For 11 sheets that contain lead, the table gives the mean nearest-neighbour distance and band gap, all calculated in the unnamed plane-wave code at the PBE level.

```
crystal	mean nearest-neighbour distance (Å)	band gap (eV)
PbSeO3	1.8457	3.56
SnPb3TeSe2S	2.8157	1.15
SnPb3Te2Se2	2.9002	0.89
Pb2SeSO6	1.7792	3.36
PbSO3	1.7112	3.55
ZnPb2O3	2.1812	1.93
Pt2SnPbSe5S3	2.5233	0.56
SnPb3Se2S2	2.7389	1.43
SnPb5O6	2.2921	2.22
Pt2Pb2Se5S3	2.5425	0.59
PbF4	2.0654	2.59
```

Crystals with a larger band gap tend to have a smaller mean nearest-neighbour distance. SnPb3TeSe2S and Pt2SnPbSe5S3 go against the trend. With 1.15 eV against 0.56 eV, SnPb3TeSe2S has the larger band gap, yet its mean nearest-neighbour distance of 2.8157 Å is larger than the 2.5233 Å of Pt2SnPbSe5S3. The 5 crystals that contain oxygen have a mean band gap of 2.92 eV, the others one of 1.20 eV. The largest band gap in the table belongs to PbSeO3, at 3.56 eV, and the smallest band gap belongs to Pt2SnPbSe5S3, at 0.56 eV.